## Defect formation energy and maximum shift of a host atom of nitrogen interstitials

Below are defect formation energy and maximum shift of a host atom of 14 nitrogen interstitials. All values were calculated in UPET with PET-OMat-S.

| crystal | crystal structure | defect | defect formation energy (eV) | max. shift of a host atom (Å) |
|---|---|---|---|---|
| Al2PN | R3m | N interstitial, cell of 29 atoms | 1.316 | 0.782 |
| HfTiN2 | P4/mmm | N interstitial, cell of 33 atoms | 2.462 | 0.671 |
| GaAl3N4 | Pm | N interstitial, cell of 33 atoms | 4.244 | 0.650 |
| SrLiN | P4_2/mmc | N interstitial, cell of 25 atoms | 0.462 | 0.639 |
| WMo2C3 | P-6m2 | N interstitial, cell of 25 atoms | 3.673 | 0.629 |
| Y2Sc3InN6 | Cm | N interstitial, cell of 25 atoms | 2.651 | 0.607 |
| MgGeN2 | R3m | N interstitial, cell of 29 atoms | 2.736 | 0.526 |
| Li2SnN2 | P-3m1 | N interstitial, cell of 31 atoms | 2.539 | 0.488 |
| Na2MnCoAs2 | P-4m2 | N interstitial, cell of 25 atoms | 1.084 | 0.424 |
| FeSi2 | P4/mmm | N interstitial, cell of 25 atoms | 1.304 | 0.350 |
| TiH2 | fluorite | N interstitial, cell of 49 atoms | −0.360 | 0.148 |
| Fe3Pd | Cu3Au type | N interstitial, cell of 33 atoms | −0.752 | 0.070 |
| Ti3Al | P6_3/mmc | N interstitial, cell of 25 atoms | −3.942 | 0.063 |
| TiAl | WC type | N interstitial, cell of 37 atoms | −1.633 | 0.060 |

At 0.782 Å, the maximum shift of a host atom of the N interstitial in Al2PN is the largest maximum shift of a host atom in the table. At 0.060 Å, that of the N interstitial in TiAl is the smallest maximum shift of a host atom. A larger maximum shift of a host atom tends to go with a higher defect formation energy, with some exceptions. The trend does not hold for the N interstitial in Al2PN and the N interstitial in WMo2C3. The N interstitial in Al2PN has the larger maximum shift of a host atom, 0.782 Å against 0.629 Å, but its defect formation energy is lower, 1.316 eV against 3.673 eV. The mean maximum shift of a host atom is 0.623 Å among the 7 crystals that contain nitrogen and 0.249 Å among the others.